Band gaps for a set of crystals of four elements

Table 1 lists the band gaps of 10 crystals of four elements, calculated at the PBEsol level with FLEUR. Only the mean atomic mass is derived from the formula, not from the calculations.

```
crystal              band gap (eV)  mean atomic mass (u)
Y2ScAlO6 (P-6m2)               3.1                  34.6
ZnAlPS (R3m)                   2.0                  38.8
SrEuTi2O6 (I-42m)              0.0                  43.1
Y4MgZnS8 (F-43m)               1.0                  50.1
ZrAg2WO6 (R-3)                 1.3                  58.7
TiSnPb2O6 (Fm-3m)              2.6                  67.7
Cs2CdPbCl6 (P4/mmm)            1.0                  79.8
AlCoNiPt (Pmm2)                0.0                  84.9
In3AuSb2Te2 (P-4m2)            0.0                 130.0
CdPtRhBi (F-43m)               0.0                 154.8
```

- There is a clear tendency for the band gap to be smaller in crystals whose mean atomic mass is higher.
- Exceptions do occur. TiSnPb2O6 has a higher mean atomic mass than SrEuTi2O6 (67.7 u against 43.1 u), yet its band gap is larger (2.6 eV against 0.0 eV).
- A mean band gap of 1.8 eV is found for the 4 crystals that contain oxygen, and one of 0.7 eV for all others.